Films with (110) faces compared by ionisation energy, band gap and electron affinity

For this exercise we calculated the ionisation energy, band gap and electron affinity of 13 films with (110) faces with PBE+D3(BJ), using CP2K, and collected the results in the table. The structures used here were not relaxed with the same method: they had been relaxed with PBEsol beforehand.

| crystal | crystal structure | film | ionisation energy (eV) | band gap (eV) | electron affinity (eV) |
|---|---|---|---|---|---|
| Rb4HCl3(110) | P4/mmm | 6.5 Å | 3.977 | 3.14 | 0.83 |
| NaF(110) | rock salt | 13.1 Å | 6.216 | 4.95 | 1.27 |
| Mg3ZnO4(110) | P4/mmm | 6.3 Å | 4.802 | 2.32 | 2.48 |
| MgSiN2(110) | I-42d | 8.1 Å | 5.390 | 2.51 | 2.88 |
| LiAgTe(110) | half-Heusler | 11.5 Å | 4.351 | 1.15 | 3.20 |
| MgO(110) | rock salt | 4.5 Å | 4.515 | 1.22 | 3.29 |
| AgGaS2(110) | I-42d | 4.0 Å | 6.311 | 2.56 | 3.75 |
| Ga2InAs3(110) | Cmc2_1 | 8.0 Å | 5.101 | 1.34 | 3.76 |
| ZnSe2(110) | Pa-3 | 6.6 Å | 5.032 | 0.76 | 4.27 |
| InN(110) | zinc blende | 8.8 Å | 5.190 | 0.48 | 4.71 |
| BAs(110) | zinc blende | 6.7 Å | 5.195 | 0.48 | 4.72 |
| BP(110) | zinc blende | 9.6 Å | 5.645 | 0.54 | 5.10 |
| In2Si2O7(110) | C2/m | 10.4 Å | 7.398 | 2.25 | 5.15 |

Crystals with a larger band gap mostly have a smaller electron affinity, although this is a tendency rather than a strict rule. The tendency does not hold for In2Si2O7(110) and ZnSe2(110). The band gap of In2Si2O7(110) is larger, 2.25 eV against 0.76 eV, but its electron affinity, 5.15 eV, is larger than that of ZnSe2(110), 4.27 eV.